Crystals that contain strontium and their shear modulus, volume per atom and longitudinal speed of sound

We used SevenNet with SevenNet-l3i5 to calculate the shear modulus, volume per atom and longitudinal speed of sound of 18 crystals that contain strontium. The table shows the values.

| crystal | structure | shear modulus (GPa) | volume per atom (Å³) | longitudinal speed of sound (km/s) |
|---|---|---|---|---|
| SrZrAl2O6 | P4/mmm | 112.5 | 10.32 | 7.996 |
| BaSr2Hf3O9 | P-3m1 | 95.2 | 14.41 | 6.153 |
| Sr2NbAlO6 | Fm-3m | 92.3 | 12.24 | 7.396 |
| Ba2SrNb3O9 | P4/mmm | 74.3 | 14.13 | 6.584 |
| Sr3Nb2SnO9 | P4/mmm | 72.0 | 13.83 | 6.649 |
| Sr2FeBiO6 | P4/mmm | 70.4 | 14.05 | 5.852 |
| Sr2ZrHfO6 | Pmm2 | 65.4 | 14.55 | 6.127 |
| BaSr2Ru3O9 | Cmmm | 61.6 | 12.91 | 6.153 |
| BaSr2O3 | P-3m1 | 46.4 | 19.05 | 5.168 |
| BaSrCuO3 | Imm2 | 45.4 | 16.32 | 5.105 |
| Ba2SrCdFe2O6 | C2/m | 45.0 | 16.20 | 4.860 |
| SrBi2O6 | P-31m | 31.0 | 16.73 | 4.048 |
| Sr3Si2P4 | C2/c | 25.2 | 25.22 | 4.989 |
| RbSrFe4As4 | C2/m | 25.0 | 19.43 | 3.991 |
| SrAl2 | cubic Laves | 21.7 | 23.70 | 4.844 |
| SrAlP | P4/nmm | 20.5 | 26.64 | 4.861 |
| Sr3MgO | Pm-3m | 17.4 | 31.08 | 4.094 |
| Sr3Ca5 | I4/mmm | 6.3 | 46.94 | 3.299 |

Of all entries, SrZrAl2O6 has the highest longitudinal speed of sound (7.996 km/s). Sr3Ca5 has the lowest (3.299 km/s). In general, a higher shear modulus goes with a higher longitudinal speed of sound, with some exceptions.

An exception is SrBi2O6. Its shear modulus is higher than that of SrAlP (31.0 GPa against 20.5 GPa), but its longitudinal speed of sound is lower: 4.048 km/s against 4.861 km/s. The mean longitudinal speed of sound is 6.876 km/s over the 3 crystals that contain niobium and 5.169 km/s over the remaining ones.